Transverse speed of sound, mean nearest-neighbour distance, shear modulus and Poisson's ratio of crystals of three elements

This table covers 9 crystals of three elements. For each one it gives the transverse speed of sound, mean nearest-neighbour distance, shear modulus and Poisson's ratio. We calculated these with SevenNet-l3i5, using SevenNet.

```
crystal,structure,transverse speed of sound (km/s),mean nearest-neighbour distance (Å),shear modulus (GPa),Poisson's ratio
Hg4TeSe3,Cmmm,1.24,2.92,14.5,0.3786
CoPt3Ge4,Pm,1.55,2.45,29.2,0.4030
GaW3C,Pm-3m,1.83,2.25,48.5,0.4020
La4Te3N2,Pnnm,1.95,2.69,22.2,0.2945
Cu2AgPt,R3m,1.96,2.62,47.1,0.3775
MoPb3O8,Immm,2.07,2.05,34.0,0.3285
Zr3HfO8,C222,2.68,2.08,39.2,0.3969
VNiSi,half-Heusler,3.01,2.37,50.5,0.4105
Sc2AlN3,I4/mmm,5.76,2.09,136.8,0.2372
```

In the table, the transverse speed of sound ranges from 1.24 km/s for Hg4TeSe3 to 5.76 km/s for Sc2AlN3. So Sc2AlN3 has the highest transverse speed of sound and Hg4TeSe3 the lowest transverse speed of sound. The shear modulus and the transverse speed of sound tend to rise together. A crystal with a higher shear modulus usually has a higher transverse speed of sound too. The trend does not hold for GaW3C and MoPb3O8. GaW3C has a shear modulus of 48.5 GPa and MoPb3O8 one of 34.0 GPa. Still, the transverse speed of sound of GaW3C is lower: 1.83 km/s against 2.07 km/s.